Calculated densities for crystals that contain germanium

For this report, 17 crystals that contain germanium were studied. Their densities, as calculated with PBEsol in VASP 6.6.1, are shown in the table. Unlike the other columns, the mean atomic mass was not calculated in the runs but simply worked out from the formula.

```
crystal               density (g/cm³)  mean atomic mass (u)
Pt8SiGe3 (I4/mmm)                15.5                150.55
Pt4SiGe (Cmmm)                   15.4                146.84
Pt4Si3Ge (P2_1/m)                12.8                117.15
VNi2Ir3SiGe2 (Pm)                12.7                102.04
Ni2AuGe (Heusler)                12.4                 96.75
Co2NiPtSi2Ge2 (P4mm)              9.4                 71.63
Mo2SiGe3 (Pm)                     8.0                 72.98
TiMoGe (R3m)                      7.4                 72.15
Co3PdSi3Ge (Pm)                   7.3                 55.01
Ti2SiGe3 (Pc)                     6.3                 56.95
Ge3As4 (I-43d)                    5.6                 73.94
Ge5Te2S3 (R-3m)                   5.5                 71.45
ZrSi5Ge6 (P3m1)                   4.1                 55.62
Si5Ge2C3 (P3m1)                   4.0                 32.17
GeO2 (P4_12_12)                   3.9                 34.88
ZrGe2O6 (C222)                    3.2                 36.94
Mg3BeGe4P8 (C2)                   3.1                 38.76
```

Crystals with a higher density mostly have a higher mean atomic mass as well, although this is a tendency and not a strict rule. Co2NiPtSi2Ge2 departs from this tendency: its density is higher than that of Ge3As4 (9.4 g/cm³ against 5.6 g/cm³), yet its mean atomic mass is lower (71.63 u against 73.94 u). It may seem surprising that Ge3As4 is less dense than Co2NiPtSi2Ge2 while having the heavier atoms. The explanation is the volume per atom, which is 22.1 Å³ for Ge3As4 and 12.6 Å³ for Co2NiPtSi2Ge2. Density is the mean atomic mass divided by this volume, and the larger volume outweighs the higher mass. A further exception is Co3PdSi3Ge. Its density is higher than that of Ge5Te2S3 (7.3 g/cm³ compared with 5.5 g/cm³), yet its mean atomic mass (55.01 u) is lower than that of Ge5Te2S3 (71.45 u). The heavier atoms of Ge5Te2S3 would on their own raise the density, but they take up more room, at 21.6 Å³ per atom against 12.5 Å³ for Co3PdSi3Ge. As density is the mean atomic mass divided by the volume per atom, this is why Ge5Te2S3 ends up the less dense of the two. Looking at the density, the two ends of the range are Pt8SiGe3 with 15.5 g/cm³ and Mg3BeGe4P8 with 3.1 g/cm³.